**Calculated energy above the bulk, band gap, work function and mean nearest-neighbour distance of sheets that contain sulfur**

Here we look at 6 sheets that contain sulfur. For each one, the table gives the energy above the bulk, band gap, work function and mean nearest-neighbour distance, calculated with rev-vdW-DF2 using CP2K 2026.2.

```
crystal            form  energy above the bulk (J/m²)  band gap (eV)  work function (eV)  mean nearest-neighbour distance (Å)
TaWS4      single layer                         0.506           0.00                 5.9                               2.4303
Nb3MoS8    single layer                         0.456           0.00                 6.2                               2.4613
HfNbS4         2 layers                         0.454           0.00                 5.7                               2.5027
TaSnS4     single layer                         0.380           0.00                 6.0                               2.4972
ZrSnS4         4 layers                         0.379           0.00                 6.7                               2.5834
ZrSnSe2S2      2 layers                         0.346           0.00                 6.3                               2.6367
```

The energy above the bulk runs from 0.346 J/m² for ZrSnSe2S2 up to 0.506 J/m² for TaWS4. The mean nearest-neighbour distance and the energy above the bulk tend to move in opposite directions: where the mean nearest-neighbour distance is larger, the energy above the bulk is mostly lower. Here is one case that does not fit: the mean nearest-neighbour distance is 2.5027 Å for HfNbS4 and 2.4972 Å for TaSnS4, while the energy above the bulk is 0.454 J/m² for HfNbS4 and 0.380 J/m² for TaSnS4, so HfNbS4 has the higher energy above the bulk of the two. We can split the table into two groups: 3 crystals that contain tin, with a mean energy above the bulk of 0.368 J/m², and the rest, with a mean of 0.472 J/m².